The following table holds the minimum direct gap, electron affinity and ionisation energy of 9 films that contain aluminium. The values come from calculations in Quantum ESPRESSO 7.5 with WC. Structural relaxation was done in advance, with PBE.

| crystal | crystal structure | film | minimum direct gap (eV) | electron affinity (eV) | ionisation energy (eV) |
|---|---|---|---|---|---|
| AlPO4(001) | P2_1 | 9.0 Å | 3.797 | 4.11 | 7.839 |
| Al2Rh4S9(0001) | – | 8 Å, Al at the surface | 1.175 | 5.28 | 6.070 |
| Al2GaP3(11-20) | P3m1 | 7.8 Å | 1.477 | 4.34 | 5.629 |
| AlP(110) | zinc blende | 5.8 Å | 0.527 | 5.20 | 5.574 |
| Al5As4P(11-20) | R3m | 8.0 Å | 1.417 | 4.29 | 5.433 |
| Al3AsP2(010) | Imm2 | 5.9 Å | 0.580 | 5.17 | 5.353 |
| Al4TeSeC2(11-20) | – | 7 Å, Se at the surface | 0.923 | 4.07 | 4.974 |
| Al2TeC(11-20) | – | 7 Å, Te at the surface | 0.862 | 3.94 | 4.724 |
| ScAlN2(11-20) | P3m1 | 10.0 Å | 2.246 | 2.07 | 4.285 |

As a tendency, the crystals with the higher ionisation energies also have the larger electron affinities. The tendency does not hold for AlPO4(001) compared with AlP(110). Although the ionisation energy of AlPO4(001) is higher, at 7.839 eV against 5.574 eV, its electron affinity of 4.11 eV is smaller than the 5.20 eV of AlP(110). The 5 crystals that contain phosphorus have a mean ionisation energy of 5.966 eV, the others a mean of 5.013 eV.